The table below collects the Poisson's ratio, volume per atom and Debye temperature of 10 crystals that contain magnesium, all of which were calculated at the CHGNet 0.3.0 level with the chgnet package.

| crystal | structure | Poisson's ratio | volume per atom (Å³) | elastic Debye temperature (K) |
|---|---|---|---|---|
| Mg2Cd3Se5 | I-4m2 | 0.43 | 28.999 | 139.7 |
| MgAg3 | Cu3Au type | 0.39 | 18.134 | 167.7 |
| MgBe2As2 | P-3m1 | 0.43 | 16.206 | 239.5 |
| Mg3Al | Cu3Au type | 0.39 | 20.850 | 274.6 |
| MgZnMo2O8 | P2 | 0.39 | 11.427 | 336.6 |
| Mg3CdO4 | Pm | 0.38 | 13.457 | 373.3 |
| Mg2CrSeO8 | Amm2 | 0.28 | 12.665 | 394.2 |
| MgVO3 | cubic perovskite | 0.39 | 10.967 | 524.6 |
| MgTiO3 | Imma | 0.29 | 10.429 | 728.1 |
| MgBe2N2 | P-3m1 | 0.27 | 7.736 | 945.5 |

Of the crystals in the table, Mg2Cd3Se5 has the largest volume per atom, at 28.999 Å³, while MgBe2N2 has the smallest, at 7.736 Å³. Taken together, the entries show the Debye temperature falling as the volume per atom grows in most cases, so that a larger volume per atom mostly goes with a lower Debye temperature. One departure from the trend concerns Mg3Al and MgAg3. Although the volume per atom of Mg3Al is larger, at 20.850 Å³ compared with 18.134 Å³, its Debye temperature is higher, 274.6 K against 167.7 K. A mean volume per atom of 11.789 Å³ is found for the 5 crystals that contain oxygen, whereas the others reach an average of 18.385 Å³.